### Crystals of space group R3m that contain carbon: minimum direct gap and lattice parameter c

Here are 6 crystals of space group R3m that contain carbon together with their minimum direct gap and lattice parameter c. These values are calculated, not measured: the method is LDA, and the program is SIESTA 5.4.2.

| crystal | minimum direct gap (eV) | c (Å) |
|---|---|---|
| HfSiC2 | 1.17 | 16.5984 |
| SiSnC2 | 2.19 | 16.3299 |
| SiPbC2 | 1.25 | 16.8204 |
| TiSiC2 | 1.33 | 15.9283 |
| VTlC2 | 0.63 | 16.6138 |
| ZrSiC2 | 0.94 | 16.8211 |

Comparing the columns, crystals with a larger minimum direct gap mostly have a smaller lattice parameter c. Compare SiSnC2 and TiSiC2. SiSnC2 has the larger minimum direct gap, 2.19 eV against 1.33 eV. But its lattice parameter c, 16.3299 Å, is larger than the 15.9283 Å of TiSiC2.

Going down the group in the series TiSiC2 1.33 eV, ZrSiC2 0.94 eV, HfSiC2 1.17 eV, the minimum direct gap shows no steady trend. Reading down the minimum direct gap column, SiSnC2 has the largest value at 2.19 eV, and VTlC2 has the smallest at 0.63 eV.